**Longitudinal speed of sound and transverse speed of sound for crystals that contain lead**

MACE was used with MACE-MPA-0 to calculate the longitudinal speed of sound and transverse speed of sound of the 9 crystals that contain lead tabulated below.

```
crystal      structure  longitudinal speed of sound (km/s)  transverse speed of sound (km/s)
Pb5Se4S         I4/mmm                                 3.1                             1.689
Pb5SeS4           C2/m                                 3.3                             1.799
Hg2GePbO6          R-3                                 4.7                             2.405
Sn3Pb4Te7         C2/m                                 3.0                             1.682
LaPb2Bi         P4/mmm                                 2.6                             1.182
RhPb              R-3m                                 2.9                             1.265
AgPb3       Cu3Au type                                 2.2                             0.875
ZrSnPb2Se6          Cm                                 2.1                             1.090
Al8InPb3         P-3m1                                 3.0                             0.993
```

At 2.405 km/s, the transverse speed of sound of Hg2GePbO6 is the highest in the table, whereas that of AgPb3, at 0.875 km/s, is the lowest. There is a broad tendency for a higher transverse speed of sound to go with a higher longitudinal speed of sound. The trend does not hold for LaPb2Bi and Al8InPb3. Although LaPb2Bi has the higher transverse speed of sound of the two (1.182 km/s versus 0.993 km/s), its longitudinal speed of sound of 2.6 km/s is lower than that of Al8InPb3 (3.0 km/s).